## Exercise on point defects in crystals that contain aluminium: substitution energy and maximum gap near the Fermi level

For this exercise we calculated the substitution energy and maximum gap near the Fermi level of 19 point defects in crystals that contain aluminium with PBE, using VASP, and collected the results in the table.

```json
[
  {"crystal": "RbLaAl2As2", "crystal structure": "Pm", "defect": "Sb-doped, cell of 24 atoms", "substitution energy (eV)": 0.42, "max. gap near the Fermi level (eV)": 0.30},
  {"crystal": "Sc5AlN6", "crystal structure": "C2/m", "defect": "O-doped, cell of 24 atoms", "substitution energy (eV)": -2.92, "max. gap near the Fermi level (eV)": 0.35},
  {"crystal": "AlInAs2", "crystal structure": "R3m", "defect": "Zn-doped, −1.2% biaxial strain in the (0001) plane, cell of 28 atoms", "substitution energy (eV)": 0.34, "max. gap near the Fermi level (eV)": 0.43},
  {"crystal": "ScAlN2", "crystal structure": "R-3m", "defect": "C-doped, cell of 28 atoms", "substitution energy (eV)": 3.84, "max. gap near the Fermi level (eV)": 0.54},
  {"crystal": "Al3GaSb2P2", "crystal structure": "P-4m2", "defect": "S-doped, cell of 32 atoms", "substitution energy (eV)": 0.29, "max. gap near the Fermi level (eV)": 0.56},
  {"crystal": "Al2SbAs", "crystal structure": "P-4m2", "defect": "Te-doped, cell of 32 atoms", "substitution energy (eV)": 0.97, "max. gap near the Fermi level (eV)": 0.70},
  {"crystal": "AlAgSe2", "crystal structure": "I-42d", "defect": "Hg-doped, cell of 32 atoms", "substitution energy (eV)": 2.54, "max. gap near the Fermi level (eV)": 0.89},
  {"crystal": "Al5GaAs6", "crystal structure": "Pmm2", "defect": "C-doped, cell of 24 atoms", "substitution energy (eV)": 2.26, "max. gap near the Fermi level (eV)": 1.07},
  {"crystal": "Zn2Al3InO8", "crystal structure": "Cm", "defect": "Au-doped, cell of 28 atoms", "substitution energy (eV)": 4.74, "max. gap near the Fermi level (eV)": 1.26},
  {"crystal": "Al2GaInN4", "crystal structure": "P-42m", "defect": "Pb-doped, cell of 32 atoms", "substitution energy (eV)": 2.77, "max. gap near the Fermi level (eV)": 1.38},
  {"crystal": "ScAl2InN4", "crystal structure": "I-4", "defect": "Pb-doped, cell of 32 atoms", "substitution energy (eV)": 2.21, "max. gap near the Fermi level (eV)": 1.40},
  {"crystal": "Al2GaInP4", "crystal structure": "P-42m", "defect": "Sn-doped, cell of 32 atoms", "substitution energy (eV)": 1.28, "max. gap near the Fermi level (eV)": 1.43},
  {"crystal": "AlGa3O6", "crystal structure": "Cm", "defect": "S-doped, cell of 30 atoms", "substitution energy (eV)": 4.14, "max. gap near the Fermi level (eV)": 1.46},
  {"crystal": "AlGa2N3", "crystal structure": "P6_3mc", "defect": "Si-doped, cell of 36 atoms", "substitution energy (eV)": 0.41, "max. gap near the Fermi level (eV)": 1.96},
  {"crystal": "Be2Al3GaO8", "crystal structure": "Pm", "defect": "Si-doped, cell of 42 atoms", "substitution energy (eV)": 2.65, "max. gap near the Fermi level (eV)": 2.92},
  {"crystal": "AlB2N3", "crystal structure": "Imm2", "defect": "O-doped, cell of 30 atoms", "substitution energy (eV)": 0.06, "max. gap near the Fermi level (eV)": 2.96},
  {"crystal": "Al2O3", "crystal structure": "C2/m", "defect": "Hg-doped, cell of 30 atoms", "substitution energy (eV)": 9.30, "max. gap near the Fermi level (eV)": 2.98},
  {"crystal": "AlN", "crystal structure": "P6_3/mmc", "defect": "O-doped, cell of 32 atoms", "substitution energy (eV)": 0.22, "max. gap near the Fermi level (eV)": 3.00},
  {"crystal": "Al2S3", "crystal structure": "P6_1", "defect": "Cl-doped, cell of 30 atoms", "substitution energy (eV)": 1.31, "max. gap near the Fermi level (eV)": 3.12}
]
```

The substitution energy does not follow the maximum gap near the Fermi level in any recognisable way in this set. The maximum gap near the Fermi level is largest for Cl-doped Al2S3, at 3.12 eV, and smallest for Sb-doped RbLaAl2As2, at 0.30 eV.

All defects here are neutral. Their energies refer to atoms exchanged with the pure elements.